Below are the surface energy, band gap, electron affinity and ionisation energy of 12 films that contain phosphorus. They were calculated with r2SCAN+rVV10. The program was the unnamed code.

```
crystal           crystal structure    film  surface energy (J/m²)  band gap (eV)  electron affinity (eV)  ionisation energy (eV)
Al3GaP2N2(11-20)               P3m1   3.5 Å                  0.593          3.031                   3.022                     6.1
Li3PS4(100)                   I-42m   8.3 Å                  0.646          2.410                   3.559                     6.0
AlP(10-10)                 wurtzite  13.4 Å                  1.039          2.053                   3.864                     5.9
Ga3As2P(100)                  I-4m2   4.0 Å                  0.728          1.854                   3.609                     5.5
Al4GaP5(100)                   Imm2   7.8 Å                  1.134          1.721                   4.229                     5.9
SrCaCu2P2(11-20)              P-3m1   8.0 Å                  1.249          0.905                   2.588                     3.5
LaZnPO(100)                  P4/nmm   6.0 Å                  1.237          0.853                   3.038                     3.9
ZnSnAsP(010)                     Cc   8.1 Å                  0.853          0.781                   4.464                     5.2
HgP4(010)                    P2_1/c  13.0 Å                  0.850          0.668                   4.402                     5.1
CoP2(010)                    P2_1/c   5.5 Å                  1.906          0.469                   4.942                     5.4
BP(110)                 zinc blende  11.3 Å                  2.325          0.461                   5.304                     5.8
Ca4P2O(100)                  I4/mmm  11.3 Å                  1.147          0.342                   2.658                     3.0
```

The table shows a tendency. The band gap mostly falls as the surface energy grows. Al4GaP5(100) and HgP4(010) form an exception. Al4GaP5(100) has the higher surface energy of the two, with 1.134 J/m² against 0.850 J/m². Its band gap, however, is larger, with 1.721 eV against 0.668 eV.